## Formation energy and volume per atom of crystals of space group Pmm2 that contain oxygen

Calculated values of formation energy and volume per atom are given for 9 crystals of space group Pmm2 that contain oxygen. The calculations used PBE in VASP. The mean atomic mass column follows directly from each formula and was not calculated.

```
crystal     formation energy (eV/atom)  volume per atom (Å³)  mean atomic mass (u)
ZrNbPb2O6                      -2.2305                14.373                 69.45
TiRuBi2O6                      -1.4467                13.228                 66.29
CaHfSnPbO6                     -2.3740                14.084                 64.05
SrHf2SnO6                      -2.9580                14.350                 65.93
TiNbPb2O6                      -2.1812                13.144                 65.12
ZrNb3O8                        -2.6759                19.120                 41.49
RbTiSeO                        -1.5490                25.866                 57.08
SrZr2PbO6                      -2.8930                14.829                 57.33
WMoO6                          -2.0541                14.427                 46.97
```

RbTiSeO has the largest volume per atom (25.866 Å³), while TiNbPb2O6 has the smallest volume per atom (13.144 Å³). The volume per atom and the mean atomic mass broadly run in opposite directions: crystals with a larger volume per atom generally have a lower mean atomic mass.

ZrNbPb2O6 and TiNbPb2O6 run against this: ZrNbPb2O6 has the larger volume per atom (14.373 Å³ against 13.144 Å³), yet its mean atomic mass is higher, 69.45 u against 65.12 u. With volume per atom values of 14.373 Å³ and 14.427 Å³, ZrNbPb2O6 and WMoO6 are nearly matched, while their mean atomic mass values of 69.45 u and 46.97 u are not. With PBE, volumes typically exceed measured values by a small margin, and densities are correspondingly slightly low.